## Crystals of space group Imm2, effective electron mass, formation energy and effective hole mass

Calculated effective electron mass, formation energy and effective hole mass for 7 crystals of space group Imm2 (LAK, VASP).

| crystal | electron mass (mₑ) | formation energy (eV/atom) | hole mass (mₑ) |
|---|---|---|---|
| Zr2SiGeO8 | 0.57 | −2.9257 | 1.802 |
| Hf2SiGeO8 | 0.45 | −3.0203 | 1.748 |
| HfSiGeSnO8 | 0.33 | −2.5526 | 1.652 |
| Ti2SiGeO8 | 1.57 | −2.8315 | 1.627 |
| SiGeSn2O8 | 0.27 | −2.0862 | 1.441 |
| ZrTiPb2O6 | 1.00 | −2.7586 | 0.584 |
| Ga3In2As5 | 0.03 | −0.4555 | 0.095 |

The highest formation energy in the table is that of Ga3In2As5 (−0.4555 eV/atom), the lowest that of Hf2SiGeO8 (−3.0203 eV/atom). On the whole, crystals with a higher formation energy have a smaller effective hole mass, though not without exception. Against the trend, Zr2SiGeO8 has an effective hole mass of 1.802 mₑ, larger than the 1.748 mₑ of Hf2SiGeO8, even though its formation energy of −2.9257 eV/atom is higher than the −3.0203 eV/atom of Hf2SiGeO8. Caution: some of these crystals exist only on paper, and the calculations cannot tell which of them can be made.